## Band gap, effective hole mass and effective electron mass for crystals that contain aluminium

Listed are 14 crystals that contain aluminium with their band gap, effective hole mass and effective electron mass, all computed at the PBEsol level in VASP.

```
crystal         structure  band gap (eV)  hole mass (mₑ)  electron mass (mₑ)
TaAlO4               C2/c            3.2            0.97                2.75
Al4CdSnO8            C2/m            0.5            1.35                0.83
Sc3Al2BN6            Amm2            0.7            0.39                0.72
YAlSe3                R32            1.0            0.53                0.65
ScAl2BiO6           P-3m1            1.9            1.26                0.43
Y2Al3GaIn2O12          R3            3.2            1.72                0.34
Al7InSb3As2P3          Pm            0.4            0.23                0.29
AlGa4N5               I-4            2.2            0.43                0.20
Al4GaSb5             Imm2            0.9            0.14                0.16
Al2In3N5               Cm            0.7            0.88                0.11
Al2In3N5            I-4m2            0.5            0.22                0.09
Al3Ga4As6P          I-4m2            1.0            0.17                0.09
AlIn3As2P2           Cmm2            0.6            0.14                0.06
Al3InCu2Au2Te8         C2            0.4            0.13                0.05
```

The effective electron mass ranges from 0.05 mₑ for Al3InCu2Au2Te8 to 2.75 mₑ for TaAlO4. A larger effective hole mass tends to go with a larger effective electron mass. Against this, Y2Al3GaIn2O12 has a larger effective hole mass than TaAlO4 (1.72 mₑ against 0.97 mₑ) but a smaller effective electron mass (0.34 mₑ against 2.75 mₑ). Al2In3N5 (Cm) is also an exception: its effective hole mass is larger than that of Sc3Al2BN6 (0.88 mₑ against 0.39 mₑ), yet its effective electron mass, 0.11 mₑ, is smaller than the 0.72 mₑ of Sc3Al2BN6. The 4 crystals that contain oxygen have a mean effective electron mass of 1.09 mₑ, the others one of 0.24 mₑ.